# Formation energy and density of states near the Fermi level computed for a set of crystals that contain tungsten

The table lists the formation energy and density of states near the Fermi level of 14 crystals that contain tungsten, calculated with PBE in CP2K.

| crystal | structure | formation energy (eV/atom) | DOS within 0.2 eV of the Fermi level (states/eV per atom) |
|---|---|---|---|
| WMoSi2Ge2 | P4mm | -0.14 | 0.163 |
| AlWCN | P3m1 | -0.28 | 0.246 |
| PdW2B2 | Immm | -0.19 | 0.316 |
| WC2 | P6_422 | 1.20 | 0.320 |
| Ta2WC3 | I4/mmm | -0.41 | 0.377 |
| NbAl6W | P4/mmm | -0.27 | 0.404 |
| WP | Pnma | -0.39 | 0.417 |
| BaWGe | P4/nmm | -0.09 | 0.444 |
| WMoN2 | I4mm | -0.15 | 0.474 |
| CrW2CN2 | Amm2 | -0.36 | 0.502 |
| AlWAsC | P3m1 | 0.31 | 0.554 |
| Ti3WSi4 | Pmmm | -0.35 | 0.564 |
| Al3W | I4/mmm | -0.08 | 0.668 |
| AlFe2W | Heusler | -0.17 | 0.774 |

Of all entries, WC2 has the highest formation energy (1.20 eV/atom) and Ta2WC3 the lowest formation energy (-0.41 eV/atom). No clear trend links the density of states near the Fermi level to the formation energy here. A similar density of states near the Fermi level does not imply a similar formation energy: AlWAsC and Ti3WSi4 have densities of states near the Fermi level of 0.554 states/eV per atom and 0.564 states/eV per atom but formation energies of 0.31 eV/atom and -0.35 eV/atom.